## Calculated maximum shift of a host atom, defect formation energy and outward shift of the neighbours of point defects in crystals that contain oxygen

Listed below are the maximum shift of a host atom, defect formation energy and outward shift of the neighbours of 12 point defects in crystals that contain oxygen, as calculated with MACE-MPA-0 using MACE 0.3.16.

| crystal | crystal structure | defect | max. shift of a host atom (Å) | defect formation energy (eV) | mean outward shift of neighbours (Å) |
|---|---|---|---|---|---|
| HfTiO4 | P2_12_12 | Hf vacancy, cell of 23 atoms | 0.289 | 16.1 | 0.09 |
| ZnSiO3 | Imm2 | Si vacancy (site 2 of 2), cell of 29 atoms | 0.995 | 11.7 | 0.24 |
| ScAl3O6 | Cm | O vacancy (next to 2 Al and 1 Sc), cell of 29 atoms | 0.436 | 7.3 | -0.05 |
| ZrO2 | C2/m | O vacancy (site 4 of 4), cell of 35 atoms | 0.126 | 6.1 | 0.07 |
| ZnCdO2 | P3m1 | Cd vacancy, cell of 35 atoms | 0.380 | 3.9 | 0.09 |
| Sr2GaSbO6 | I4/m | O vacancy (4-fold site), cell of 39 atoms | 0.237 | 3.5 | 0.02 |
| MgZnO2 | R-3m | Zn-on-Mg antisite, −1.6% biaxial strain in the (0001) plane, cell of 28 atoms | 0.029 | 2.8 | 0.03 |
| NaLiCu2O4 | P-1 | O vacancy (4-fold site), cell of 23 atoms | 0.219 | 2.1 | 0.01 |
| SiO2 | P1 | O vacancy (site 5 of 8), cell of 23 atoms | 0.303 | 1.8 | -0.29 |
| ZrP2H2O6 | – | H vacancy, sheet, cell of 32 atoms | 0.074 | 1.8 | -0.07 |
| SiGeSn2O8 | Immm | Ge-on-Sn antisite, cell of 24 atoms | 0.120 | 0.2 | -0.09 |
| Ag2O | Pn-3m | Ag vacancy, cell of 23 atoms | 0.252 | 0.0 | -0.25 |

Where the defect formation energy is higher, the outward shift of the neighbours is mostly larger too. One deviation from the trend is found when the O vacancy in ScAl3O6 is compared with the Zn-on-Mg antisite in MgZnO2: with a higher defect formation energy (7.3 eV against 2.8 eV), the O vacancy in ScAl3O6 nevertheless has an outward shift of the neighbours that is smaller (-0.05 Å against 0.03 Å). When the crystals are divided according to whether they contain zinc, the mean outward shift of the neighbours is 0.12 Å for the 3 that do and -0.06 Å for those that do not. Of the crystals listed, the Si vacancy in ZnSiO3 has the largest outward shift of the neighbours (0.24 Å) and the O vacancy in SiO2 the smallest outward shift of the neighbours (-0.29 Å).